Crystals of space group P4/mmm that contain fluorine: calculated lattice parameter a, band gap and formation energy

Here we give the lattice parameter a, band gap and formation energy for 12 crystals of space group P4/mmm that contain fluorine. These are calculated values, obtained with r2SCAN+D3(BJ) in VASP. The mean atomic mass is not a calculated result. It follows directly from the chemical formula.

| crystal | a (Å) | mean atomic mass (u) | band gap (eV) | formation energy (eV/atom) |
|---|---|---|---|---|
| Na4SrTe2F2 | 4.5565 | 52.5 | 0.899 | -1.8241 |
| HgPbF6 | 4.3179 | 65.2 | 0.000 | -1.7827 |
| K2CdCl2F2 | 4.4496 | 42.8 | 4.108 | -2.3506 |
| HgSnF6 | 4.2196 | 54.2 | 0.000 | -2.0804 |
| K2CdBr2F2 | 4.5225 | 55.5 | 3.604 | -2.2784 |
| HgSiF6 | 4.0576 | 42.8 | 0.000 | -2.2071 |
| Rb2CdCl2F2 | 4.5565 | 56.0 | 4.082 | -2.3643 |
| Cs2CdCl2F2 | 4.7325 | 69.6 | 4.072 | -2.3623 |
| Li2MgZnF6 | 3.8961 | 21.8 | 4.115 | -2.9836 |
| HgGeF6 | 4.0972 | 48.4 | 0.000 | -1.9287 |
| Li2MgCdF6 | 4.1466 | 26.5 | 2.872 | -2.8115 |
| Li2MgCuF6 | 3.8900 | 21.6 | 0.000 | -2.7447 |

- At the two ends of the lattice parameter a range stand Cs2CdCl2F2, at the top with 4.7325 Å, and Li2MgCuF6, at the bottom with 3.8900 Å.
- There is a general trend for the lattice parameter a and the mean atomic mass to rise together, although it does not hold for every crystal.
- Compare Na4SrTe2F2 and HgPbF6. The lattice parameter a of Na4SrTe2F2 (4.5565 Å) is larger than that of HgPbF6 (4.3179 Å), but the mean atomic mass of Na4SrTe2F2 (52.5 u) is lower than that of HgPbF6 (65.2 u).
- The 3 crystals that contain magnesium have a mean lattice parameter a of 3.9776 Å, compared with 4.3900 Å for the rest.
- Down the group, the lattice parameter a rises at each step: K2CdCl2F2 4.4496 Å, Rb2CdCl2F2 4.5565 Å, Cs2CdCl2F2 4.7325 Å.

Calculations of this kind do not show whether all of these crystals can be made, and some of them exist only on paper.